For 6 crystals of the CsCl type that contain gold, Fermi velocity and density of states near the Fermi level were computed using PW91 in FLEUR, and the results are collected below. The crystal structures were relaxed beforehand with PBEsol. Mean atomic masses come from the formulas, not from the calculations.

| crystal | mean Fermi velocity (×10⁵ m/s) | DOS within 0.2 eV of the Fermi level (states/eV per atom) | mean atomic mass (u) |
|---|---|---|---|
| ZnAu | 15.0 | 0.230 | 131.18 |
| BeAu | 12.8 | 0.235 | 102.99 |
| LiAu | 11.1 | 0.243 | 101.95 |
| MgAu | 13.5 | 0.280 | 110.64 |
| YAu | 6.1 | 0.603 | 142.94 |
| TiAu | 2.7 | 1.280 | 122.42 |

At 15.0 ×10⁵ m/s, the Fermi velocity of ZnAu is the highest in the set, while TiAu sits at the bottom with 2.7 ×10⁵ m/s. A higher Fermi velocity tends to come with a lower density of states near the Fermi level in this set. MgAu and BeAu go against this: MgAu has the higher Fermi velocity (13.5 ×10⁵ m/s against 12.8 ×10⁵ m/s), yet its density of states near the Fermi level is higher, 0.280 states/eV per atom against 0.235 states/eV per atom.